Calculated minimum direct gaps for crystals that contain gallium

For 7 crystals that contain gallium, we calculated the minimum direct gaps with LDA (VWN), using FLEUR MaX-R8.1. The results are collected in the following table. The atomic positions and cell shapes were relaxed with r2SCAN+D3(BJ) first. Unlike the other columns, the mean atomic mass is simply worked out from the formula.

| crystal | mean atomic mass (u) | minimum direct gap (eV) |
|---|---|---|
| Ga4TeSeS2 (P3m1) | 68.70 | 0.29 |
| Ga2SeS (R3m) | 62.62 | 1.05 |
| GaSe (C2/m) | 74.35 | 1.28 |
| Ga3InSe3S (P3m1) | 74.12 | 0.51 |
| Ga2TeSe (P3m1) | 86.50 | 0.29 |
| GaS (R-3m) | 50.89 | 1.35 |
| GaS (P6_3/mmc) | 50.89 | 1.47 |

The minimum direct gap and the mean atomic mass tend to move in opposite directions: where the minimum direct gap is larger, the mean atomic mass is usually lower. This does not hold for GaSe and Ga4TeSeS2. The minimum direct gap of GaSe is larger (1.28 eV against 0.29 eV), but its mean atomic mass of 74.35 u is higher than the 68.70 u of Ga4TeSeS2.